### Point defects in crystals that contain tellurium and their outward shift of the neighbours, maximum gap near the Fermi level and maximum shift of a host atom

Listed below are 8 point defects in crystals that contain tellurium together with their outward shift of the neighbours, maximum gap near the Fermi level and maximum shift of a host atom. These values were obtained from calculations with PBE performed in GPAW.

| crystal | crystal structure | defect | mean outward shift of neighbours (Å) | max. gap near the Fermi level (eV) | max. shift of a host atom (Å) |
|---|---|---|---|---|---|
| GeSnTeSe | R3m | Te-on-Se antisite, cell of 28 atoms | 0.079 | 0.396 | 0.13 |
| BiSbTe3 | – | Bi vacancy, sheet, cell of 19 atoms | 0.055 | 0.774 | 1.70 |
| Bi3SbTe3Se3 | – | Te vacancy (next to 3 Bi), sheet, cell of 19 atoms | -0.059 | 0.413 | 0.14 |
| BiSb3Te4Se2 | – | Te vacancy (site 1 of 4), sheet, cell of 19 atoms | -0.080 | 0.419 | 0.32 |
| Bi2TeSe2 | – | Se-on-Te antisite, sheet, cell of 35 atoms | -0.089 | 0.987 | 0.09 |
| ZnHgTeS | R3m | Hg vacancy, cell of 27 atoms | -0.118 | 0.376 | 0.23 |
| Zn4Te3Se | R3m | Zn vacancy (site 1 of 4), cell of 31 atoms | -0.168 | 0.702 | 0.24 |
| ZnCdTe2 | P3m1 | Cd vacancy, cell of 35 atoms | -0.266 | 0.760 | 0.30 |

The values in the table gave no indication that the maximum shift of a host atom depended on the maximum gap near the Fermi level in a systematic way. For the Bi vacancy in BiSbTe3 and the Cd vacancy in ZnCdTe2, the maximum gap near the Fermi level nearly coincided (0.774 eV against 0.760 eV), but the maximum shift of a host atom did not (1.70 Å against 0.30 Å). Among the crystals in the table, 5 contain selenium. Their mean maximum shift of a host atom was 0.18 Å, while that of the others was 0.74 Å.